I calculated the mean nearest-neighbour distance, longitudinal speed of sound and transverse speed of sound of 16 crystals that contain cadmium with PBEsol, using VASP 6.6.1, and the values are collected in the table below.

| crystal | structure | mean nearest-neighbour distance (Å) | longitudinal speed of sound (km/s) | transverse speed of sound (km/s) |
|---|---|---|---|---|
| Be2Cd4Te5Se | Pmm2 | 2.60 | 3.604 | 1.825 |
| Be3CdTe4 | P-43m | 2.50 | 4.128 | 2.281 |
| CdHg3Te4 | P-43m | 2.82 | 2.860 | 1.371 |
| Cd3Au | Cu3Au type | 3.00 | 3.031 | 1.057 |
| CdSO4 | Cmcm | 1.61 | 4.715 | 2.518 |
| AlCd2AuTe4 | I-42m | 2.69 | 3.353 | 1.627 |
| CdSe | wurtzite | 2.64 | 3.574 | 1.623 |
| Cd2Si2Sb3As | C2 | 2.53 | 4.088 | 2.190 |
| AlGa2Cd3As3Se3 | Cm | 2.49 | 4.247 | 2.243 |
| BaCd2Sb2 | P-3m1 | 3.00 | 3.129 | 1.576 |
| MgCd2S3 | Imm2 | 2.47 | 4.591 | 2.107 |
| ZnCdW2O8 | P2 | 1.90 | 4.973 | 2.313 |
| CsCdSb | P4/nmm | 3.22 | 2.401 | 1.345 |
| ZnCdSi2O6 | R3 | 1.84 | 6.331 | 3.341 |
| CdPd | P4/mmm | 2.81 | 4.266 | 2.047 |
| CaCd3 | Cu3Au type | 3.22 | 3.274 | 1.708 |

Where the mean nearest-neighbour distance is larger, the longitudinal speed of sound is mostly lower. I'd point out CdPd and Be2Cd4Te5Se as a counterexample. CdPd has a mean nearest-neighbour distance of 2.81 Å and Be2Cd4Te5Se one of 2.60 Å, while their longitudinal speeds of sound are 4.266 km/s and 3.604 km/s, so the longitudinal speed of sound of CdPd is higher. One caveat: calculations of this sort cannot confirm that every crystal here can be made, and some are only known on paper.